## Calculated values of surface energy, density of states near the Fermi level and mean nearest-neighbour distance across films that contain germanium

This table collects the calculated surface energy, density of states near the Fermi level and mean nearest-neighbour distance of 9 films that contain germanium. GPAW serves for all calculations, which use PBEsol.

```
crystal	crystal structure	film	surface energy (J/m²)	DOS within 0.2 eV of the Fermi level (states/eV per atom)	mean nearest-neighbour distance (Å)
Ta2NbGe6(001)	C222	6.8 Å	2.1	0.934	2.647
ZrHfSiGe(100)	Pmn2_1	3.8 Å	1.9	0.660	2.606
TiVSi2Ge2(100)	C2	8.3 Å	1.8	0.651	2.497
TaW2Si4Ge2(010)	Cm	4.6 Å	2.2	0.589	2.530
TaMnGe4(100)	C2/m	16.5 Å	1.2	0.477	2.602
PdPt5Ge3(010)	Amm2	17.3 Å	1.6	0.278	2.484
Si6GeC(010)	Cm	9.1 Å	1.2	0.278	2.119
SiGeC(11-20)	P3m1	6.6 Å	1.2	0.210	1.958
Si3Ge2C(11-20)	P3m1	9.1 Å	0.6	0.166	2.145
```

- The mean nearest-neighbour distance and the density of states near the Fermi level follow a common trend: where the mean nearest-neighbour distance is larger, the density of states near the Fermi level is usually higher too.
- The trend does not hold for TaMnGe4(100) and TiVSi2Ge2(100). Although the mean nearest-neighbour distance of TaMnGe4(100) is larger (2.602 Å against 2.497 Å), its density of states near the Fermi level is lower (0.477 states/eV per atom against 0.651 states/eV per atom).
- The mean nearest-neighbour distance ranges from 1.958 Å for SiGeC(11-20) to 2.647 Å for Ta2NbGe6(001).
- Although the mean nearest-neighbour distance of TiVSi2Ge2(100) (2.497 Å) is close to that of PdPt5Ge3(010) (2.484 Å), their density of states near the Fermi level differs clearly, at 0.651 states/eV per atom and 0.278 states/eV per atom.